**Change in volume per atom, substitution energy and distance to the site's neighbours in fluorine-doped crystals**

The table below lists the change in volume per atom, substitution energy and distance to the site's neighbours of 6 fluorine-doped crystals. I calculated all values with LDA in the unnamed plane-wave code.

| crystal | crystal structure | defect | change in volume (%) | substitution energy (eV) | mean distance to neighbours (Å) |
|---|---|---|---|---|---|
| SiO2 | P4_2/mnm | F-doped, cell of 24 atoms | 4.36 | 4.86 | 1.95 |
| LiNbO2 | P6_3/mmc | F-doped, cell of 32 atoms | 0.86 | 2.18 | 2.19 |
| ZrGeO4 | F222 | F-doped, +1.5% biaxial strain in the (110) plane, cell of 30 atoms | 3.24 | 0.67 | 2.27 |
| Nb2VWO8 | P2/m | F-doped, cell of 24 atoms | 0.14 | 0.45 | 2.17 |
| Hf3Ti3N4O6 | Amm2 | F-doped, cell of 48 atoms | 0.39 | 0.11 | 2.14 |
| ZrTi2Pb3O9 | Cm | F-doped, cell of 30 atoms | 0.56 | −0.10 | 2.20 |

Of all the crystals in the table, F-doped SiO2 has the highest substitution energy, 4.86 eV. The lowest substitution energy, −0.10 eV, belongs to F-doped ZrTi2Pb3O9. Crystals with a larger change in volume per atom mostly turn out to have a higher substitution energy as well. The tendency does not hold for F-doped ZrTi2Pb3O9 compared with F-doped Nb2VWO8. Although the change in volume per atom of F-doped ZrTi2Pb3O9 is larger (0.56 % against 0.14 %), its substitution energy, −0.10 eV, is lower than the 0.45 eV of F-doped Nb2VWO8.

The defects carry no charge, and their energies refer to atoms exchanged with the pure elements.